Gap between filled and empty levels and distance to the site's neighbours of selenium-doped crystals that contain tellurium

For 15 selenium-doped crystals that contain tellurium we calculated the gap between filled and empty levels and distance to the site's neighbours with PBEsol, using VASP, and the results are collected in the table below.

| crystal | crystal structure | defect | gap between filled and empty levels (eV) | mean distance to neighbours (Å) |
|---|---|---|---|---|
| Zn3CdTeS3 | P3m1 | Se-doped, cell of 32 atoms | 0.39 | 2.435 |
| Zn5TeS4 | R3m | Se-doped, cell of 30 atoms | 0.16 | 2.444 |
| WTe2 | – | Se-doped, sheet, cell of 36 atoms | 1.23 | 2.531 |
| TiRuTe | half-Heusler | Se-doped, cell of 24 atoms | 0.72 | 2.571 |
| ZnCdTe2 | P3m1 | Se-doped, cell of 36 atoms | 0.74 | 2.597 |
| AgAuTe4 | P2/c | Se-doped, cell of 24 atoms | 0.00 | 2.623 |
| InTe | I4/mcm | Se-doped, cell of 32 atoms | 0.00 | 2.642 |
| HgCdTe2 | P-4m2 | Se-doped, cell of 32 atoms | 0.00 | 2.681 |
| Cd2HgTe3 | P3m1 | Se-doped, cell of 24 atoms | 0.00 | 2.682 |
| Te | P3_221 | Se-doped, cell of 27 atoms | 0.02 | 2.700 |
| LiSbTe2 | P-42_1m | Se-doped, cell of 32 atoms | 0.00 | 2.782 |
| As4Te3S3 | – | Se-doped, sheet, cell of 20 atoms | 0.94 | 2.807 |
| BiSbTe3 | – | Se-doped, sheet, cell of 20 atoms | 0.76 | 2.840 |
| Sn2Sb2Te5 | Cm | Se-doped, cell of 36 atoms | 0.00 | 2.978 |
| Mg3TeC | Pm-3m | Se-doped, cell of 40 atoms | 0.81 | 3.109 |

Although the distance to the site's neighbours is almost identical for Se-doped ZnCdTe2 (2.597 Å) and Se-doped AgAuTe4 (2.623 Å), the gap between filled and empty levels is 0.74 eV for the former and 0.00 eV for the latter. We see no clear connection between the distance to the site's neighbours and the gap between filled and empty levels among these crystals.